Here, 10 nitrogen vacancies are listed with their maximum atomic spin moment and gap between filled and empty levels. Each value was computed with r2SCAN in VASP 6.6.1. A relaxation with PBEsol was done first. The calculations here use the resulting structures.

```
crystal  crystal structure                                               defect  max. spin moment of an atom (μB)  gap between filled and empty levels (eV)
YInN2                 R-3m                          N vacancy, cell of 27 atoms                              0.08                                      0.00
Si3N4               P6_3/m            N vacancy (site 1 of 2), cell of 27 atoms                              0.11                                      0.00
Al2GaN3             P6_3mc  N vacancy (next to 3 Al and 1 Ga), cell of 47 atoms                              0.10                                      0.09
Si5GeN8                I-4  N vacancy (next to 1 Ge and 2 Si), cell of 27 atoms                              0.18                                      0.82
Si2GeN4                 Cc            N vacancy (site 2 of 4), cell of 27 atoms                              0.25                                      0.52
Li3N                P6/mmm                          N vacancy, cell of 31 atoms                              0.04                                      0.00
AlN               wurtzite                          N vacancy, cell of 35 atoms                              0.04                                      0.00
Al5GaN6               P31m            N vacancy (site 2 of 3), cell of 35 atoms                              0.05                                      0.00
LiNO3                 R-3c                          N vacancy, cell of 39 atoms                              0.37                                      1.77
LiH2N                  I-4                          N vacancy, cell of 31 atoms                              0.07                                      0.90
```

When the gap between filled and empty levels is larger, the maximum atomic spin moment is usually larger too. Comparing the N vacancy in LiH2N and the N vacancy in Si3N4 shows an exception. The gap between filled and empty levels is larger for the N vacancy in LiH2N (0.90 eV) than for the N vacancy in Si3N4 (0.00 eV). The maximum atomic spin moment, however, is smaller for the N vacancy in LiH2N (0.07 μB) than for the N vacancy in Si3N4 (0.11 μB). The 3 crystals that contain lithium have a mean gap between filled and empty levels of 0.89 eV. The other crystals have a mean gap between filled and empty levels of 0.20 eV.